The table below lists the mean nearest-neighbour distance, Young's modulus and density of states near the Fermi level of 14 crystals of three elements, calculated with WC in SIESTA.

```
crystal                    mean nearest-neighbour distance (Å)  Young's modulus (GPa)  DOS within 0.2 eV of the Fermi level (states/eV per atom)
Li2NbF6 (P-31m)                                          1.997                  85.90                                                        1.5
ScNbB4 (P6/mmm)                                          2.013                 551.92                                                        0.2
CaCuO2 (P4/mmm)                                          2.061                 190.55                                                        0.2
CaAl2C2 (P2/m)                                           2.091                 141.82                                                        0.3
MgAuF3 (cubic perovskite)                                2.133                  96.30                                                        0.6
BaTaO3 (cubic perovskite)                                2.207                 265.94                                                        0.2
BaNbO3 (cubic perovskite)                                2.212                 261.51                                                        0.2
LaSc3B (Pm-3m)                                           2.603                  85.29                                                        1.4
HfZnCu2 (Heusler)                                        2.628                 152.95                                                        0.3
KTiS2 (P-3m1)                                            2.628                  98.46                                                        0.7
ZrZnCu2 (Heusler)                                        2.643                 169.79                                                        0.3
Hg4TeSe3 (Cmmm)                                          2.872                  64.45                                                        0.5
LiPdSn2 (Heusler)                                        2.912                  38.95                                                        0.5
Ti2CdPb (Pmmm)                                           2.933                 124.63                                                        0.8
```

A crystal with a higher density of states near the Fermi level usually has a lower Young's modulus, with some exceptions. The trend does not hold for Ti2CdPb and Hg4TeSe3. Although the density of states near the Fermi level of Ti2CdPb is higher, at 0.8 states/eV per atom compared with 0.5 states/eV per atom, its Young's modulus is higher: 124.63 GPa against 64.45 GPa. Averaged over the 3 crystals that contain niobium, the Young's modulus is 299.78 GPa. For the remaining crystals the mean is 129.92 GPa.